Minimum direct gap and volume per atom of crystals that contain antimony

Here are 14 crystals that contain antimony. For each I give the minimum direct gap and volume per atom as I calculated them at the rev-vdW-DF2 level with Quantum ESPRESSO.

```
crystal      structure  minimum direct gap (eV)  volume per atom (Å³)
Bi3SbTe6           R3m                     0.19                  34.2
SiPbSbAs           R3m                     0.73                  33.6
SnBiSbTe4         C2/m                     0.18                  33.3
GeBiSbTe4       P2_1/m                     0.37                  31.8
Ge2BiSb3Te8         Cm                     0.26                  31.5
GeSb2Te4           R3m                     0.25                  31.2
Ge2Sb4Te7Se         Cm                     0.26                  30.5
YGe2SbTe5         P3m1                     0.52                  30.3
Bi4Sb2Se3        P-3m1                     0.44                  30.2
SbP5                Cm                     0.43                  21.1
AlGe2SbS5         P3m1                     0.72                  20.5
AuSbF4            Cmmm                     0.54                  18.6
BiSbO4            Cmmm                     1.78                  14.6
B3SbN2            P31m                     1.77                  13.9
```

Where the volume per atom is larger, the minimum direct gap is mostly smaller. SiPbSbAs and Ge2Sb4Te7Se don't fit the trend. Although SiPbSbAs has the larger volume per atom (33.6 Å³ versus 30.5 Å³), its minimum direct gap is larger: 0.73 eV against 0.26 eV. The 7 crystals that contain tellurium have a mean volume per atom of 31.8 Å³. For the others it is 21.8 Å³. The volume per atom ranges from 13.9 Å³ for B3SbN2 up to 34.2 Å³ for Bi3SbTe6.